Crystals that contain molybdenum: calculated densities of states near the Fermi level

The following table summarises densities of states near the Fermi level for 7 crystals that contain molybdenum. The values were computed in Elk at the AM05 level. Structures relaxed previously with PBEsol were used for these calculations. Mean atomic masses were determined from the formulae and are not outputs of the calculations.

| crystal | structure | DOS within 0.2 eV of the Fermi level (states/eV per atom) | mean atomic mass (u) |
|---|---|---|---|
| TiMo | CsCl type | 1.68 | 71.91 |
| AlRu2Mo | Heusler | 1.12 | 81.27 |
| TaMo | CsCl type | 0.59 | 138.45 |
| VMoC2 | R-3m | 0.55 | 42.73 |
| MoN | WC type | 0.53 | 54.98 |
| Pt2Ir2WMo3 | Pmm2 | 0.51 | 155.79 |
| TiMoN2 | P-6m2 | 0.34 | 42.96 |

Values of the density of states near the Fermi level range from 0.34 states/eV per atom for TiMoN2 to 1.68 states/eV per atom for TiMo. The density of states near the Fermi level and the mean atomic mass do not appear to be related in any clear way here.